The volume per atom and band gap shown below were not measured but calculated, with r2SCAN+rVV10 in VASP, for 15 crystals of space group P6_3mc that contain selenium. We should keep in mind that the mean atomic mass is fixed by the formula and is therefore not a calculated result.

| crystal | volume per atom (Å³) | band gap (eV) | mean atomic mass (u) |
|---|---|---|---|
| PbSe | 31.988 | 0.20 | 143.1 |
| WTeSe | 23.100 | 0.94 | 130.1 |
| HfTeSe | 28.186 | 0.31 | 128.4 |
| SnTeSe | 27.891 | 0.00 | 108.4 |
| PtSeS | 20.589 | 0.60 | 102.0 |
| MoTeSe | 23.048 | 0.80 | 100.8 |
| NbTeSe | 25.014 | 0.00 | 99.8 |
| SnSe | 28.819 | 0.19 | 98.8 |
| SnSe2 | 26.298 | 0.74 | 92.2 |
| SrSnSe3 | 29.068 | 0.00 | 88.6 |
| GaInSe2 | 27.021 | 0.91 | 85.6 |
| SnSeS | 24.777 | 1.02 | 76.6 |
| MoSeS | 19.015 | 0.00 | 69.0 |
| TiSe2 | 22.455 | 0.00 | 68.6 |
| Li2SeS | 17.620 | 0.78 | 31.2 |

For these crystals, the volume per atom varies without any clear link to the band gap.